The table gives lattice parameter a and density for 9 crystals with the rutile structure, calculated with rev-vdW-DF2 in VASP. The mean atomic mass column follows directly from each formula.

```
crystal  a (Å)  mean atomic mass (u)  density (g/cm³)
MgC2      3.93                 16.11             2.11
TiH2      3.97                 16.63             3.42
SiO2      4.21                 20.03             4.19
SiS2      5.62                 30.74             2.90
GeF2      5.17                 36.88             3.87
MoO2      4.64                 42.65             6.18
MgGe2     5.37                 56.52             3.72
TeCl2     7.80                 66.17             2.90
TeBr2     7.93                 95.80             3.92
```

The lattice parameter a is largest for TeBr2 and smallest for MgC2. Broadly, lattice parameter a rises with mean atomic mass. An exception is MoO2. Its mean atomic mass, 42.65 u, is higher than that of SiS2, 30.74 u, but its lattice parameter a, 4.64 Å, is smaller than the 5.62 Å of SiS2.